**Table of density of states near the Fermi level and volume per atom for crystals that contain tantalum**

All values in the following table come from PBEsol calculations in Quantum ESPRESSO 7.5 and give the density of states near the Fermi level and volume per atom of 19 crystals that contain tantalum.

| crystal | structure | DOS within 0.2 eV of the Fermi level (states/eV per atom) | volume per atom (Å³) |
|---|---|---|---|
| TaNbVC3 | I4mm | 0.4 | 10.4 |
| TaNbN2 | I4_1/amd | 0.4 | 10.5 |
| Ta2WN3 | P-62m | 0.5 | 11.1 |
| HfTaNbC3 | I4mm | 0.3 | 11.3 |
| TaSiC2 | Pmm2 | 0.4 | 11.4 |
| Ta2NbVC3 | R3m | 0.4 | 11.6 |
| TaNbVC2 | R3m | 0.4 | 11.7 |
| TaSiC2 | R3m | 0.4 | 12.1 |
| Zr3Ta2C5 | P-6m2 | 0.6 | 12.4 |
| Ta2N | I4_1/amd | 0.4 | 13.0 |
| BaSrTa2O6 | Amm2 | 0.2 | 13.2 |
| Sr2ZrTaO6 | P4/mmm | 0.2 | 13.5 |
| Ta2NbSi6 | C222 | 0.4 | 14.3 |
| Ti2TaSi4Ge2 | C222 | 0.3 | 14.5 |
| TaWMoP3 | Amm2 | 0.4 | 14.6 |
| TaRu | Imma | 0.6 | 15.6 |
| TaW6 | C2/m | 0.4 | 15.9 |
| TaNbGe2 | Pmm2 | 0.4 | 16.5 |
| TaNb3Mo2 | P-3m1 | 0.8 | 16.6 |

TaNb3Mo2 shows the largest volume per atom in this set, 16.6 Å³, and TaNbVC3 the smallest, 10.4 Å³. We could not find any clear connection between the density of states near the Fermi level and the volume per atom in these crystals. Splitting the table helps here: the 7 crystals that contain carbon reach a mean volume per atom of 11.6 Å³, and the remaining ones 14.1 Å³.